Here are the density of states near the Fermi level and work function I got for 17 films that contain silicon. All values were calculated in GPAW 26.7.0 with PBE. Before these runs, the structures had already been relaxed with PBEsol.

| crystal | crystal structure | film | DOS within 0.2 eV of the Fermi level (states/eV per atom) | work function (eV) |
|---|---|---|---|---|
| SiC(10-10) | NiAs type | 9.9 Å | 0.404 | 5.97 |
| Si3C(11-20) | R3m | 5.1 Å | 0.352 | 5.03 |
| HfCo2Si2(100) | I4/mmm | 3.7 Å | 0.831 | 4.68 |
| CoNiSi4(101) | P4/mmm | 12.3 Å | 0.260 | 4.89 |
| BaPtSi3(100) | I4mm | 4.4 Å | 0.547 | 3.53 |
| NbSi2(001) | I4/mmm | 4.1 Å | 0.742 | 4.34 |
| BaSi2(11-20) | P6/mmm | 12.3 Å | 0.352 | 3.04 |
| HfTiSi4(001) | – | 8 Å, Hf at the surface | 0.542 | 3.57 |
| VW2Si6(010) | C2/m | 9.0 Å | 0.639 | 4.26 |
| WSi2(001) | I4/mmm | 3.9 Å | 1.084 | 4.45 |
| PdPtSiGe(100) | Pmn2_1 | 7.2 Å | 0.393 | 4.67 |
| PtSi(001) | Pnma | 5.9 Å | 0.522 | 4.68 |
| NiSi(001) | Pmmn | 18.7 Å | 0.359 | 4.54 |
| ZrTiSi2(010) | – | 8 Å, Zr at the surface | 0.687 | 3.30 |
| TiSi(001) | Pnma | 5.0 Å | 1.220 | 4.31 |
| NbSiC2(11-20) | R3m | 9.6 Å | 0.316 | 3.93 |
| LaCu2Si2(100) | I4/mmm | 8.2 Å | 0.461 | 3.86 |

TiSi(001) had the highest density of states near the Fermi level in the table (1.220 states/eV per atom), and CoNiSi4(101) had the lowest density of states near the Fermi level (0.260 states/eV per atom). In this table the work function and the density of states near the Fermi level showed no clear relation. NbSi2(001) and TiSi(001) had nearly the same work function (4.34 eV and 4.31 eV) but clearly different density of states near the Fermi level: 0.742 states/eV per atom against 1.220 states/eV per atom. For the 3 crystals that contain titanium, the density of states near the Fermi level averaged 0.816 states/eV per atom, compared with 0.519 states/eV per atom for the remaining ones.